Calculated density of states near the Fermi level, Young's modulus and minimum optical phonon frequency of crystals that contain titanium

Listed are 8 crystals that contain titanium with their density of states near the Fermi level, Young's modulus and minimum optical phonon frequency, all computed at the LDA level in Quantum ESPRESSO 7.5.

| crystal | DOS within 0.2 eV of the Fermi level (states/eV per atom) | Young's modulus (GPa) | min. optical phonon at Γ (cm⁻¹) |
|---|---|---|---|
| TiAlN2 (P4/mmm) | 0.3 | 497.3 | 288.7 |
| Ti2VC3 (I4/mmm) | 0.3 | 517.4 | 264.9 |
| HfTiN2 (P-6m2) | 0.3 | 426.7 | 196.7 |
| HfTi2C3 (I4/mmm) | 0.1 | 465.2 | 183.0 |
| Ti3CdC (Pm-3m) | 0.7 | 278.3 | 164.2 |
| Ba2TiNbO6 (Fm-3m) | 0.2 | 287.2 | 129.8 |
| Hf2TiC3 (P-3m1) | 0.1 | 466.3 | 128.9 |
| TiInAg2 (Heusler) | 0.6 | 79.5 | 116.0 |

- The Young's modulus ranges from 79.5 GPa for TiInAg2 to 517.4 GPa for Ti2VC3.
- The Young's modulus mostly follows the minimum optical phonon frequency, being higher in crystals whose minimum optical phonon frequency is higher.
- HfTiN2 is an exception: its minimum optical phonon frequency is higher than that of Hf2TiC3 (196.7 cm⁻¹ against 128.9 cm⁻¹), yet its Young's modulus is lower (426.7 GPa against 466.3 GPa).
- Ba2TiNbO6 and Hf2TiC3 are close in minimum optical phonon frequency, at 129.8 cm⁻¹ and 128.9 cm⁻¹, yet far apart in Young's modulus, at 287.2 GPa and 466.3 GPa.